**Formation energy and minimum direct gap of crystals that contain sulfur**

Here we have 17 crystals that contain sulfur, and the table gives their formation energy and minimum direct gap as we calculate them with HSE06+D3(BJ) in the unnamed plane-wave code.

| crystal | formation energy (eV/atom) | minimum direct gap (eV) |
|---|---|---|
| CSO (R3m) | -0.536 | 6.2 |
| SO2 (Aea2) | -1.058 | 5.0 |
| C4S3F4 (P-1) | -0.500 | 3.7 |
| H3C4S (P2_1/c) | 0.039 | 3.5 |
| C4S3Cl4 (P-1) | -0.003 | 3.2 |
| GaInSeS2 (Cmc2_1) | -0.813 | 2.6 |
| C4S3Br4 (P-1) | 0.070 | 2.6 |
| SiGeS4 (I4_1/a) | -0.656 | 2.6 |
| PH2C8SF3 (P-1) | -0.295 | 2.4 |
| Hf3SeS5 (R3) | -1.823 | 2.2 |
| Sn3SeS5 (R3) | -0.591 | 2.2 |
| H3C4S2NO (P-1) | -0.179 | 2.0 |
| ZrHf3S8 (P-3m1) | -1.878 | 1.6 |
| HfTiS6 (Pm) | -1.391 | 1.5 |
| ZrTiS6 (Pm) | -1.406 | 1.5 |
| TeH2C6S2I2 (P-1) | 0.252 | 1.4 |
| H2SeC6S2I2 (P-1) | 0.237 | 0.3 |

CSO has the largest minimum direct gap in the table, 6.2 eV, and H2SeC6S2I2 has the smallest, 0.3 eV. Knowing the minimum direct gap of a crystal here tells us little about its formation energy. C4S3F4 3.7 eV, C4S3Cl4 3.2 eV, C4S3Br4 2.6 eV: we swap one element for the next one down its group, and the minimum direct gap goes down at every step. Whether all of these crystals can be made is something these calculations do not show. A few exist only on paper.